Maximum atomic spin moment, work function, density of states near the Fermi level and surface energy for a set of films with (001) faces

The table lists the maximum atomic spin moment, work function, density of states near the Fermi level and surface energy of 10 films with (001) faces, all calculated with PBEsol in Quantum ESPRESSO.

| crystal | crystal structure | film | max. spin moment of an atom (μB) | work function (eV) | DOS within 0.2 eV of the Fermi level (states/eV per atom) | surface energy (J/m²) |
|---|---|---|---|---|---|---|
| Ni4Pd(001) | C2/m | 10.6 Å | 0.826 | 4.76 | 1.7 | 2.8 |
| Co(001) | fcc | 5.2 Å | 1.896 | 4.88 | 1.5 | 3.0 |
| CoNi(001) | Fd-3m | 5.2 Å | 1.913 | 4.96 | 1.4 | 2.9 |
| Fe3Co2(001) | I4/mmm | 7.0 Å | 2.916 | 4.13 | 1.2 | 3.0 |
| Fe(001) | bcc | 7.0 Å | 2.897 | 4.02 | 1.1 | 2.9 |
| FeNi2(001) | P2/m | 12.1 Å | 2.836 | 5.12 | 1.0 | 2.5 |
| FeMoSi2(001) | P2_1 | 4.7 Å | 1.879 | 4.02 | 0.9 | 2.6 |
| MnP(001) | Pnma | 5.8 Å | 2.006 | 5.04 | 0.8 | 2.4 |
| FeNi(001) | Pmma | 8.6 Å | 2.840 | 4.62 | 0.8 | 2.4 |
| MnAlGe(001) | P4/nmm | 17.5 Å | 2.054 | 4.66 | 0.5 | 1.5 |

A mean work function of 4.38 eV was found for the 5 crystals that contain iron, compared with 4.86 eV for the remaining ones. The work functions did not follow the maximum atomic spin moments in any clear way.